For 14 crystals that contain phosphorus, we calculated the density, static permittivity, minimum direct gap and electronic permittivity with PBEsol, using the unnamed code. The results are collected in the table below. The calculations say nothing about whether all of these crystals can be made, and several of them exist so far only on paper.

| crystal | density (g/cm³) | static relative permittivity | minimum direct gap (eV) | electronic relative permittivity |
|---|---|---|---|---|
| AlGa3AsP3 (Cm) | 4.032 | 13 | 1.467 | 10.6 |
| AlGa7P8 (P-4m2) | 3.928 | 12 | 1.432 | 10.3 |
| AlGaInP3 (Cm) | 3.850 | 12 | 1.586 | 10.0 |
| MgCdSi2P4 (I-4) | 3.160 | 12 | 1.326 | 9.9 |
| AlBP2 (R3m) | 2.617 | 11 | 1.454 | 9.9 |
| Al3In2AsP4 (R3m) | 3.708 | 12 | 1.573 | 9.5 |
| GaAlP2 (Pmc2_1) | 3.245 | 12 | 1.503 | 9.4 |
| Mg3P2 (P-3m1) | 2.330 | 21 | 1.757 | 9.4 |
| BP (wurtzite) | 3.006 | 9 | 2.692 | 9.3 |
| Al4AsP3 (Cm) | 2.723 | 11 | 1.590 | 8.6 |
| AlP (zinc blende) | 2.351 | 11 | 3.149 | 8.3 |
| Li4PH (I4_1/a) | 1.183 | 18 | 1.588 | 6.7 |
| KMgP (P4/nmm) | 2.133 | 11 | 1.794 | 6.1 |
| Zn2GaPN4 (I-4) | 5.654 | 10 | 2.917 | 5.6 |

A higher electronic permittivity is mostly accompanied by a smaller minimum direct gap in this set, though not in every case. Compared with MgCdSi2P4, AlGa3AsP3 has a higher electronic permittivity (10.6 versus 9.9) but a minimum direct gap that is larger (1.467 eV versus 1.326 eV), contrary to the general tendency.

BP and Li4PH also depart from the trend. Although BP has the higher electronic permittivity of the two, 9.3 compared with 6.7, its minimum direct gap is larger, 2.692 eV against 1.588 eV. The largest minimum direct gap in the table belongs to AlP (3.149 eV), and the smallest to MgCdSi2P4 (1.326 eV).